The table lists the formation energy, volume per atom and maximum atomic spin moment of 7 crystals that contain oxygen, calculated with PBE+U in VASP. The calculations do not produce the mean atomic mass. It follows from the formula.

| crystal | formation energy (eV/atom) | volume per atom (Å³) | mean atomic mass (u) | max. spin moment of an atom (μB) |
|---|---|---|---|---|
| V2Pb3O7 (Ccce) | -1.957 | 14.10 | 70 | 1.01 |
| Cs2K2Co3O5 (P-1) | -1.338 | 18.24 | 50 | 2.61 |
| Nb2ZnCo2O8 (C2/c) | -2.315 | 12.88 | 38 | 2.68 |
| Rb2CoAs2O7 (P-42_1m) | -1.878 | 18.30 | 41 | 2.71 |
| CaMn3NiO8 (R-3m) | -2.051 | 12.88 | 30 | 3.19 |
| BiFeO3 (R3c) | -1.683 | 12.81 | 63 | 4.22 |
| Ca3VMnO6 (R-3c) | -2.897 | 12.39 | 29 | 4.54 |

As a rule, the volume per atom is smaller where the maximum atomic spin moment is larger. Compare Rb2CoAs2O7 with V2Pb3O7: the maximum atomic spin moment is 2.71 μB for Rb2CoAs2O7 and 1.01 μB for V2Pb3O7, while the volume per atom is 18.30 Å³ and 14.10 Å³. So the crystal with the larger maximum atomic spin moment here has the larger volume per atom. The smallest volume per atom belongs to Ca3VMnO6 (12.39 Å³), the largest volume per atom to Rb2CoAs2O7 (18.30 Å³).